Table of mean nearest-neighbour distance, work function, density of states near the Fermi level and surface energy for films that contain rhenium

For 7 films that contain rhenium the calculated mean nearest-neighbour distance, work function, density of states near the Fermi level and surface energy are given below. The calculations used PBEsol and were run in Quantum ESPRESSO.

```
crystal          crystal structure    film  mean nearest-neighbour distance (Å)  work function (eV)  DOS within 0.2 eV of the Fermi level (states/eV per atom)  surface energy (J/m²)
ReW2(001)                     Fmmm  19.9 Å                                 2.67                5.04                                                       0.85                  3.638
ReTe2(001)                    Pa-3   6.5 Å                                 2.70                4.02                                                       0.55                  0.294
MgReN2(11-20)             P6_3/mmc   4.3 Å                                 1.92                4.21                                                       0.59                  1.957
ReMo2(100)                    Fmmm   6.2 Å                                 2.53                4.12                                                       0.62                  3.281
RuRe(10-10)                   R-3m   5.5 Å                                 2.59                4.69                                                       1.19                  3.375
AlRe2B2(110)                  Cmmm   5.9 Å                                 2.05                4.94                                                       0.81                  3.139
MnAl2ReSn2(001)              P-4m2  18.3 Å                                 2.64                4.60                                                       0.39                  1.048
```

The work function is largest for ReW2(001), with 5.04 eV, and smallest for ReTe2(001), with 4.02 eV. Broadly, a higher surface energy comes with a larger work function in this table, although the pattern is not strict. ReMo2(100) and MnAl2ReSn2(001) go against this tendency. ReMo2(100) has the higher surface energy (3.281 J/m² against 1.048 J/m²), yet its work function is smaller (4.12 eV against 4.60 eV).